**Change in volume per atom and distance to the site's neighbours for a set of point defects in crystals that contain titanium**

Each row is one of 14 point defects in crystals that contain titanium. The columns give the change in volume per atom and distance to the site's neighbours. These are calculated values, obtained with SevenNet-0 in SevenNet.

```
crystal,crystal structure,defect,change in volume (%),mean distance to neighbours (Å)
SrHfTiPbO6,I-4,"V-doped, cell of 40 atoms",-0.2,1.98
SrTi2PbO6,Pmm2,8.33% N,0.0,1.92
TiNbCN,P3m1,"Mo-doped, cell of 36 atoms",0.2,2.19
ZrHfTiN3,Imm2,"C-doped, cell of 30 atoms",0.4,2.24
TiSiC2,P6_3mc,"Nb-doped, cell of 32 atoms",0.5,2.06
Ti3Rh5,Pbam,8.33% Hf,1.0,2.85
HfTiC2,C2/m,25% Nb,1.0,2.26
Ti3GeC2,P6_3/mmc,5.56% Zr,1.2,2.24
Ti7Nb3Si6,P-62m,14.3% Ta,1.3,2.65
Zr2TiPdSi4,Pm,6.25% Ga,1.7,2.71
TiCu,Amm2,8.33% Zr,1.9,2.84
Ti,P6/mmm,5.56% Hf,2.0,3.00
TiVBe4,F-43m,25% Zr,2.4,2.70
HfTiO4,I-4m2,"Bi-doped, cell of 30 atoms",4.6,2.24
```

The table shows a trend. Where the change in volume per atom is larger, the distance to the site's neighbours is mostly larger. Bi-doped HfTiO4 is an exception. Its change in volume per atom is larger than that of Ti3Rh5 with 8.33% Hf (4.6 % against 1.0 %). Yet its distance to the site's neighbours is smaller: 2.24 Å against 2.85 Å. Bi-doped HfTiO4 has the largest change in volume per atom in the table, 4.6 %. V-doped SrHfTiPbO6 has the smallest change in volume per atom, -0.2 %.